## Values of density, minimum direct gap and mean nearest-neighbour distance in a set of crystals that contain tellurium

We calculated the density, minimum direct gap and mean nearest-neighbour distance of 12 crystals that contain tellurium with r2SCAN, using GPAW 26.7.0, and list them in the following table. The listed mean atomic mass derives from composition alone, not from the calculations.

\begin{tabular}{lrrrrr}
\hline
crystal & structure & density (g/cm³) & mean atomic mass (u) & minimum direct gap (eV) & mean nearest-neighbour distance (Å) \\
\hline
SnPbTe2 & Pmm2 & 7.1 & 145.3 & 0.351 & 3.1034 \\
GaAgHg2Te4 & I-42m & 6.9 & 136.1 & 0.210 & 2.7100 \\
Zn2HgTe2Se & I-4m2 & 6.5 & 110.9 & 0.684 & 2.6036 \\
Ag2HgSiTe4 & I-42m & 6.3 & 119.4 & 0.238 & 2.6414 \\
Ge3Te2Se & P-3m1 & 6.1 & 92.0 & 0.202 & 2.9011 \\
LiAgTe & half-Heusler & 5.8 & 80.8 & 0.778 & 2.8171 \\
AlCd2CuTe4 & I-42m & 5.5 & 103.2 & 1.310 & 2.6673 \\
CaCu2GeTe4 & I-4 & 5.1 & 93.8 & 0.227 & 2.6590 \\
TiAlAgTe4 & I-4 & 5.0 & 99.0 & 1.218 & 2.6487 \\
CaMg2CdTe4 & Cm & 4.0 & 88.9 & 2.301 & 2.8363 \\
SrLi3GaTe4 & P-43m & 4.0 & 76.5 & 1.175 & 2.7803 \\
SrLi3ScTe4 & P-43m & 3.6 & 73.8 & 2.401 & 2.8803 \\
\hline
\end{tabular}

The minimum direct gap is largest for SrLi3ScTe4, at 2.401 eV, and smallest for Ge3Te2Se, at 0.202 eV. In most cases, the larger the minimum direct gap, the lower the density. SnPbTe2 runs against this trend: its minimum direct gap is larger than that of Ge3Te2Se (0.351 eV against 0.202 eV), yet its density is higher (7.1 g/cm³ against 6.1 g/cm³).

The calculations say nothing about whether every one of these crystals can be made. Some are purely hypothetical.